The values of band gaps below were calculated, not measured. They cover 7 crystals of space group P-3m1 that contain antimony and were obtained with WC in GPAW. The crystal structures were relaxed beforehand with PBEsol. Unlike the other columns, the mean atomic mass follows from the formula and was not calculated.

| crystal | band gap (eV) | mean atomic mass (u) |
|---|---|---|
| Cs2Al2Sb2O7 | 3.58 | 52 |
| Rb2Al2Sb2O7 | 3.51 | 45 |
| K2Al2Sb2O7 | 3.40 | 38 |
| CaMg2Sb2 | 0.72 | 66 |
| Mg3Sb2 | 0.23 | 63 |
| CaBe2Sb2 | 0.20 | 60 |
| CaMn2Sb2 | 0.00 | 79 |

Crystals with a larger band gap mostly have a lower mean atomic mass. The tendency does not hold for Cs2Al2Sb2O7 and K2Al2Sb2O7. Cs2Al2Sb2O7 has a larger band gap (3.58 eV vs. 3.40 eV). Its mean atomic mass is nonetheless higher (52 u vs. 38 u). The band gap ranges from 0.00 eV for CaMn2Sb2 to 3.58 eV for Cs2Al2Sb2O7.

With WC, calculated band gaps tend to be smaller than measured ones.